### Crystals that contain selenium, calculated density, mean nearest-neighbour distance and formation energy

Set: 11 crystals that contain selenium. Quantities: density, mean nearest-neighbour distance and formation energy. Source: MACE-MPA-0 calculations in MACE 0.3.16. Mean atomic mass comes from the formula, not from the calculations.

| crystal | structure | density (g/cm³) | mean atomic mass (u) | mean nearest-neighbour distance (Å) | formation energy (eV/atom) |
|---|---|---|---|---|---|
| SnSe2O6 | Pa-3 | 4.19 | 41.4 | 1.77 | −1.218 |
| Rb2CdSe2O6 | R-3m | 4.47 | 48.8 | 2.03 | −1.423 |
| Ti2GaSeS2 | C2 | 5.07 | 51.4 | 2.48 | −0.789 |
| Y4P2Se3 | P-6m2 | 4.41 | 72.7 | 2.83 | −1.326 |
| Hf2Sn2SeS7 | P1 | 5.90 | 74.8 | 2.56 | −0.801 |
| Zn2CdSe3 | Cmc2_1 | 5.16 | 80.0 | 2.52 | −0.693 |
| GeSnSe4 | Imma | 5.43 | 84.5 | 2.64 | −0.238 |
| Hf3Nb2Se10 | I4/mmm | 7.33 | 100.7 | 2.80 | −0.742 |
| Cd2TeSe | P-4m2 | 5.37 | 107.8 | 2.76 | −0.548 |
| CdAu2GeSe4 | Amm2 | 6.77 | 111.9 | 2.54 | −0.166 |
| BiSbTe2Se | Cm | 6.52 | 133.0 | 3.00 | −0.264 |

The mean nearest-neighbour distance spans from 1.77 Å for SnSe2O6 to 3.00 Å for BiSbTe2Se. A higher mean atomic mass usually goes with a larger mean nearest-neighbour distance in this table. The trend fails for CdAu2GeSe4 against Y4P2Se3. Mean atomic mass: 111.9 u and 72.7 u. Mean nearest-neighbour distance: 2.54 Å and 2.83 Å. The mean nearest-neighbour distance of CdAu2GeSe4 is smaller despite the higher mean atomic mass.